## Computed surface energy and mean nearest-neighbour distance for films that contain tellurium

All values of surface energy and mean nearest-neighbour distance in the table refer to 10 films that contain tellurium and were computed with UPET 0.3.1 at the PET-OMat-S level.

| crystal | crystal structure | film | surface energy (J/m²) | mean nearest-neighbour distance (Å) |
|---|---|---|---|---|
| IrTe2(001) | Pa-3 | 13.1 Å | 0.345 | 2.6362 |
| Pb2TeS(11-20) | R-3m | 4.4 Å | 0.158 | 2.8211 |
| CrFeTe2(010) | Imm2 | 11.4 Å | 0.668 | 2.6489 |
| TiTe2(001) | Fd-3m | 10.8 Å | 0.292 | 2.7061 |
| Cd3TeSe2(11-20) | P3m1 | 4.5 Å | 0.178 | 2.6435 |
| HgCdTe2(110) | Pmc2_1 | 11.9 Å | 0.121 | 2.8216 |
| ZnCdTeSe(11-20) | P3m1 | 4.4 Å | 0.179 | 2.5137 |
| HfGeTe4(110) | Cmc2_1 | 11.5 Å | 0.499 | 2.7499 |
| Na6SiTe(11-20) | P-6m2 | 8.0 Å | 0.260 | 3.0306 |
| Zn3TeSeS(11-20) | P3m1 | 4.1 Å | 0.172 | 2.3749 |

The surface energy is highest for CrFeTe2(010) (0.668 J/m²) and lowest for HgCdTe2(110) (0.121 J/m²). In this set of crystals, knowing the mean nearest-neighbour distance gives little indication of the surface energy. For the 3 crystals that contain cadmium, the mean surface energy amounts to 0.159 J/m², whereas the other crystals have a mean of 0.342 J/m².